Table contents: band gap, effective electron mass, density and volume per atom of 12 crystals that contain lutetium, from SCAN calculations performed with VASP.

\begin{tabular}{lrrrrr}
\hline
crystal & structure & band gap (eV) & electron mass (mₑ) & density (g/cm³) & volume per atom (Å³) \\
\hline
LuScAl2S6 & P2\_1/c & 1.2 & 1.317 & 3.89 & 19.90 \\
LuScAl2Se6 & P2\_1/c & 0.8 & 1.271 & 5.36 & 23.15 \\
LuScAl2O6 & P2\_1/c & 3.7 & 0.517 & 5.57 & 11.02 \\
LaLuAl2O6 & P-3m1 & 3.9 & 0.395 & 6.27 & 12.28 \\
LuScO3 & R-3c & 3.5 & 0.680 & 6.68 & 13.31 \\
LuYAl2O6 & R32 & 6.0 & 1.105 & 6.97 & 9.86 \\
LuNbO4 & Cmmm & 2.7 & 0.867 & 7.21 & 12.74 \\
LaLuAl2O6 & R32 & 5.4 & 1.464 & 7.42 & 10.38 \\
LuYO3 & R-3c & 3.6 & 0.481 & 7.45 & 13.90 \\
LuSbO4 & P2\_12\_12 & 2.3 & 0.374 & 8.08 & 12.36 \\
LaLuTa2O8 & P2 & 4.5 & 1.830 & 8.70 & 12.78 \\
LuYTa2O8 & P2 & 4.5 & 1.829 & 8.71 & 11.97 \\
\hline
\end{tabular}

- The band gap of LuYAl2O6, 6.0 eV, is the maximum of the set. The minimum, 0.8 eV, belongs to LuScAl2Se6.
- A larger volume per atom is mostly accompanied by a smaller band gap.
- For LuYO3 and LuSbO4 the trend does not hold: LuYO3 has the larger volume per atom (13.90 Å³, 12.36 Å³ for LuSbO4), and its band gap of 3.6 eV is larger than the 2.3 eV of LuSbO4.
- A second exception is LaLuTa2O8 against LuScAl2O6: the volume per atom of LaLuTa2O8 is larger (12.78 Å³ against 11.02 Å³), yet its band gap is larger (4.5 eV against 3.7 eV).
- The band gap decreases steadily in the series LuScAl2O6 3.7 eV, LuScAl2S6 1.2 eV, LuScAl2Se6 0.8 eV.